**Worked example: band gaps of crystals of space group C2 that contain selenium**

The band gaps of 9 crystals of space group C2 that contain selenium appear in the table that follows. They come from calculations with HSE06, carried out in VASP 6.6.1. Before these calculations were made, each structure was relaxed using r2SCAN. We should add that the mean atomic mass comes from the formula of each crystal rather than from the calculations.

```
crystal        band gap (eV)  mean atomic mass (u)
Li2Al2SeS3              4.38                 30.37
Cu2B2SeS3               2.60                 40.48
Mg3ZnTe2Se2             2.92                 68.93
Al3GaCd2Se8             2.82                 71.95
AlGaCu2Te2Se2           1.51                 79.62
AlAgSiTe2Se2            2.54                 82.30
Zr3HfSe7S               0.88                 86.42
In2CuAuTe2Se2           0.29                112.91
Cd2Hg3Te4Se             0.43                141.60
```

The band gap and the mean atomic mass broadly move in opposite directions: the crystals with a larger band gap are, for the most part, those with a lower mean atomic mass. Compare Mg3ZnTe2Se2 with Cu2B2SeS3. The band gap of Mg3ZnTe2Se2 is larger (2.92 eV against 2.60 eV), while its mean atomic mass is higher (68.93 u against 40.48 u). Looking down the band gap column, the values run from 0.29 eV for In2CuAuTe2Se2 up to 4.38 eV for Li2Al2SeS3.